### Minimum direct gap, lattice parameter c and volume per atom of crystals of space group R3m

For 17 crystals of space group R3m, minimum direct gap, lattice parameter c and volume per atom were calculated with PBEsol+D3(BJ), using GPAW. The results are tabulated below.

```
crystal,minimum direct gap (eV),c (Å),volume per atom (Å³)
Al2O3,4.09,17.262,9.076
GaAlN2,2.65,15.426,11.026
Lu2O3,2.58,18.792,13.816
GaAlP2,1.90,18.830,20.097
AlInP2,1.70,19.486,22.215
MgZnSe2,1.69,19.927,23.439
MgZnO2,1.65,15.597,11.628
AlBP2,1.52,17.787,15.481
GaBP2,1.15,17.635,15.551
Mg2PI,1.11,21.479,28.134
GaAlAs2,0.98,19.516,22.382
AlBAs2,0.63,18.499,17.709
Al2SbAs,0.57,20.355,25.205
GaAlSb2,0.48,21.027,27.979
ZnHgS2,0.44,19.555,21.599
AlTlAsP,0.33,19.928,24.099
Mg2PCl,0.23,18.433,23.610
```

A larger minimum direct gap generally goes with a smaller volume per atom, though not in every case. The tendency does not hold for MgZnSe2 and AlBAs2. Despite a larger minimum direct gap (1.69 eV against 0.63 eV), MgZnSe2 has a larger volume per atom, 23.439 Å³ against 17.709 Å³. Mg2PI is also an exception: it has the larger minimum direct gap (1.11 eV against 0.44 eV for ZnHgS2), yet its volume per atom is larger, at 28.134 Å³ against 21.599 Å³.